Crystals of space group R3m: formation energy, minimum direct gap and mean nearest-neighbour distance

Calculated quantities: formation energy, minimum direct gap and mean nearest-neighbour distance. Set: 9 crystals of space group R3m. Method: mBEEF. Program: VASP. Mean atomic mass is listed for reference. It is determined by the formula and not by the calculations.

| crystal | formation energy (eV/atom) | minimum direct gap (eV) | mean atomic mass (u) | mean nearest-neighbour distance (Å) |
|---|---|---|---|---|
| Ba2AuN | -0.7126 | 1.14 | 121 | 2.94 |
| Ca2AuN | -0.8406 | 0.95 | 73 | 2.63 |
| ZnAlSbS | -0.5228 | 0.53 | 62 | 2.42 |
| GaAlP2 | -0.6198 | 2.41 | 40 | 2.36 |
| YScIn2N4 | -0.8806 | 1.78 | 52 | 2.33 |
| ZnAlPS | -0.8424 | 2.87 | 39 | 2.32 |
| ScGaIn2N4 | -0.3985 | 1.61 | 50 | 2.24 |
| ScAlIn2N4 | -0.6657 | 2.07 | 45 | 2.21 |
| KNbO3 | -2.7961 | 4.25 | 36 | 2.04 |

Of all entries, KNbO3 has the largest minimum direct gap, 4.25 eV, and ZnAlSbS the smallest, 0.53 eV. Crystals with a higher mean atomic mass mostly have a smaller minimum direct gap. The tendency does not hold for Ba2AuN compared with ZnAlSbS. Although the mean atomic mass of Ba2AuN is higher (121 u against 62 u), its minimum direct gap, 1.14 eV, is larger than the 0.53 eV of ZnAlSbS. Splitting the table into the 5 crystals that contain nitrogen and the remainder gives mean minimum direct gaps of 1.51 eV and 2.52 eV, respectively.